Calculated values only: volume per atom, density of states near the Fermi level and formation energy of 9 crystals of space group P-3m1, obtained with the unnamed plane-wave code at the r2SCAN+SOC level. The column for mean atomic mass is taken from the formula of each crystal.

```
crystal   volume per atom (Å³)  DOS within 0.2 eV of the Fermi level (states/eV per atom)  formation energy (eV/atom)  mean atomic mass (u)
Cu2Sn3                   21.07                                                        0.4                        0.17                    97
In3Cu2                   19.22                                                        0.4                        0.01                    94
Ga3Cu2                   14.94                                                        0.4                       −0.04                    67
Al3Cu2                   14.54                                                        0.2                       −0.20                    42
Nb3C2                    13.08                                                        0.5                       −0.62                    61
Ti2Nb4C3                 13.75                                                        0.8                       −0.65                    56
TiNbAlC                  14.22                                                        0.3                       −0.73                    45
Zr3C2                    15.73                                                        0.5                       −0.90                    60
Hf3C2N                   12.20                                                        0.1                       −1.46                    96
```

The volume per atom ranges from 12.20 Å³ for Hf3C2N to 21.07 Å³ for Cu2Sn3. The volume per atom mostly follows the formation energy: the higher the one, the larger the other, with some exceptions. Compare Nb3C2 with Zr3C2. The formation energy of Nb3C2 is −0.62 eV/atom, that of Zr3C2 −0.90 eV/atom, and yet the volume per atom of Nb3C2 (13.08 Å³) is smaller than that of Zr3C2 (15.73 Å³). Series with one element replaced by the next heavier one in its group: Al3Cu2 14.54 Å³, Ga3Cu2 14.94 Å³, In3Cu2 19.22 Å³. The volume per atom increases at each step. Mean volume per atom: 13.80 Å³ for the 5 crystals that contain carbon, 17.44 Å³ for all others.